**Results for crystals of space group C2: Young's modulus, formation energy, volume per atom and density**

This table holds Young's modulus, formation energy, volume per atom and density for 9 crystals of space group C2. The values come from PET-OMat-S calculations run in UPET 0.3.1.

<table>
<tr><th>crystal</th><th>Young's modulus (GPa)</th><th>formation energy (eV/atom)</th><th>volume per atom (Å³)</th><th>density (g/cm³)</th></tr>
<tr><td>ZrHf7Si8</td><td>223</td><td>-0.83</td><td>17.210</td><td>9.44</td></tr>
<tr><td>NbCrP8</td><td>176</td><td>-0.29</td><td>16.188</td><td>4.03</td></tr>
<tr><td>Zn7Cu3</td><td>116</td><td>-0.07</td><td>13.590</td><td>7.92</td></tr>
<tr><td>Al2Cu2SeS3</td><td>88</td><td>-0.77</td><td>19.490</td><td>3.79</td></tr>
<tr><td>Al3Ga3In2As8</td><td>85</td><td>-0.34</td><td>25.105</td><td>4.63</td></tr>
<tr><td>Si3Ge5Pb2</td><td>83</td><td>0.16</td><td>25.725</td><td>5.56</td></tr>
<tr><td>Mg2Si2AsP3</td><td>81</td><td>-0.40</td><td>21.870</td><td>2.59</td></tr>
<tr><td>Ba4Si7Ge</td><td>69</td><td>-0.34</td><td>26.177</td><td>4.33</td></tr>
<tr><td>Li2In2SeS3</td><td>43</td><td>-0.94</td><td>24.203</td><td>3.59</td></tr>
</table>

Crystals with a higher Young's modulus mostly have a smaller volume per atom. ZrHf7Si8 and Zn7Cu3 go against this. The Young's modulus is 223 GPa for ZrHf7Si8 and 116 GPa for Zn7Cu3, while the volume per atom is 17.210 Å³ for ZrHf7Si8 and 13.590 Å³ for Zn7Cu3, so ZrHf7Si8 has the larger volume per atom despite its higher Young's modulus. No crystal here exceeds the Young's modulus of ZrHf7Si8, which is 223 GPa, and none falls below that of Li2In2SeS3, which is 43 GPa.